## Crystals that contain germanium: effective hole mass, volume per atom, effective electron mass and minimum direct gap

The table below lists the effective hole mass, volume per atom, effective electron mass and minimum direct gap of 9 crystals that contain germanium, all calculated with r2SCAN in VASP.

```
crystal       structure  hole mass (mₑ)  volume per atom (Å³)  electron mass (mₑ)  minimum direct gap (eV)
GePbH2O4          I-42d             1.9                  11.7                1.98                      4.5
Si5GeC6            P3m1             0.6                  10.6                0.45                      3.5
Zr3Ge3N8            P-6             1.4                  14.8                0.35                      1.9
Zn2SiGeP4            Pc             0.3                  19.4                0.45                      1.6
CsGeBr2Cl            Cm             0.2                  35.0                0.25                      1.6
GeP2H5CI3          Amm2             0.8                  25.5                0.40                      1.5
MgBe3Ge4P8           C2             0.3                  18.6                0.56                      1.4
Zn2Cu4SiGeS8         C2             0.7                  18.2                0.26                      1.3
CsGeI3           P4/mbm             0.1                  42.1                0.10                      0.6
```

A smaller effective hole mass is usually found in the crystals with a larger volume per atom, although not in every case. Compare Zr3Ge3N8 with Si5GeC6. Although Zr3Ge3N8 has a larger volume per atom (14.8 Å³ versus 10.6 Å³), its effective hole mass is larger (1.4 mₑ versus 0.6 mₑ). Among these crystals, Si5GeC6 has the smallest volume per atom, 10.6 Å³, while CsGeI3 has the largest volume per atom, 42.1 Å³.